# Density of states near the Fermi level, mean nearest-neighbour distance and work function for films that contain iridium

The density of states near the Fermi level, mean nearest-neighbour distance and work function of 11 films that contain iridium in this table come from PBEsol calculations in VASP.

<table>
<tr><th>crystal</th><th>crystal structure</th><th>film</th><th>DOS within 0.2 eV of the Fermi level (states/eV per atom)</th><th>mean nearest-neighbour distance (Å)</th><th>work function (eV)</th></tr>
<tr><td>IrRe3(100)</td><td>I4/mmm</td><td>3.9 Å</td><td>1.395</td><td>2.51</td><td>4.9</td></tr>
<tr><td>AgIrRu(0001)</td><td>–</td><td>13 Å, Ag at the surface</td><td>0.760</td><td>2.66</td><td>5.0</td></tr>
<tr><td>VIr(110)</td><td>–</td><td>8 Å, Ir at the surface</td><td>1.312</td><td>2.59</td><td>4.9</td></tr>
<tr><td>CoIr2(001)</td><td>C2/c</td><td>6.5 Å</td><td>1.286</td><td>2.57</td><td>5.4</td></tr>
<tr><td>Ir6Ru(100)</td><td>C2/m</td><td>12.7 Å</td><td>1.154</td><td>2.63</td><td>5.2</td></tr>
<tr><td>IrRu3(100)</td><td>Imm2</td><td>6.7 Å</td><td>1.302</td><td>2.57</td><td>4.6</td></tr>
<tr><td>Li2GaIr(110)</td><td>F-43m</td><td>6.3 Å</td><td>0.238</td><td>2.49</td><td>3.8</td></tr>
<tr><td>Al2CuIr(110)</td><td>–</td><td>8 Å, Al at the surface</td><td>0.422</td><td>2.53</td><td>4.9</td></tr>
<tr><td>CuIr(11-20)</td><td>R-3m</td><td>4.0 Å</td><td>1.146</td><td>2.50</td><td>4.5</td></tr>
<tr><td>Pd2Ir(010)</td><td>Cmmm</td><td>11.6 Å</td><td>1.580</td><td>2.67</td><td>5.5</td></tr>
<tr><td>IrTe2(010)</td><td>C2/m</td><td>6.0 Å</td><td>0.605</td><td>2.55</td><td>5.0</td></tr>
</table>

Pd2Ir(010) has the largest mean nearest-neighbour distance in the table, 2.67 Å, and Li2GaIr(110) the smallest, 2.49 Å. Crystals with a larger mean nearest-neighbour distance mostly have a larger work function as well. An exception: AgIrRu(0001) has a larger mean nearest-neighbour distance than CoIr2(001) (2.66 Å against 2.57 Å), while its work function is smaller (5.0 eV against 5.4 eV). The tendency also fails for VIr(110) and IrTe2(010). With 2.59 Å against 2.55 Å, VIr(110) has the larger mean nearest-neighbour distance, while its work function is smaller: 4.9 eV against 5.0 eV.